**Crystals of space group Pm-3m that contain oxygen, calculated Young's modulus and bulk modulus**

Calculated Young's modulus and bulk modulus for 9 crystals of space group Pm-3m that contain oxygen. Method rigid-ion Morse, program LAMMPS.

```
crystal      Young's modulus (GPa)  bulk modulus (GPa)
Ba3MgO4                         83                  62
Sr3ZnO4                        116                  82
Sr3MgO4                        118                  84
BaMg3O4                        136                  92
SrMg3O4                        175                 118
Ca3ZnO4                        178                 125
CaZn3O4                        225                 150
Ba7CaZr8O24                    258                 181
Mg3ZnO4                        259                 173
```

Of all entries, Mg3ZnO4 has the highest Young's modulus and Ba3MgO4 the lowest (259 GPa and 83 GPa). Crystals with a higher Young's modulus mostly have a higher bulk modulus as well. Exception: Mg3ZnO4 has the higher Young's modulus (259 GPa vs 258 GPa for Ba7CaZr8O24), but its bulk modulus is lower (173 GPa vs 181 GPa). Mg3ZnO4 259 GPa, Ca3ZnO4 178 GPa, Sr3ZnO4 116 GPa. Young's modulus decreases with each step down the group. Averaged over the 3 crystals that contain calcium, the Young's modulus is 220 GPa. Over the rest it is 148 GPa.